Calculations with AM05 in ABINIT 10.8.3 gave the minimum direct gaps shown below for 9 crystals of three elements. Before these calculations, all structures had been relaxed with r2SCAN. The column for mean atomic mass follows directly from each formula and involves no calculation of the crystal.

```
crystal   structure  mean atomic mass (u)  minimum direct gap (eV)
Pb3Te2Se      P-3m1                159.30                     0.64
CsPbBr3        Pnma                115.96                     2.96
Cs3LuBr6      Fm-3m                105.31                     4.19
TlAsS2         R-3m                 85.86                     0.50
LuAlO3         Imma                 49.99                     4.51
InAlN2       Pmc2_1                 42.45                     1.38
Al3AsP2       I-4m2                 36.30                     1.80
Al3InN4          Cm                 31.47                     2.27
NaLi2P      Heusler                 16.96                     2.36
```

The minimum direct gap does not follow the mean atomic mass in any clear way here. The extremes of minimum direct gap are 4.51 eV for LuAlO3 and 0.50 eV for TlAsS2.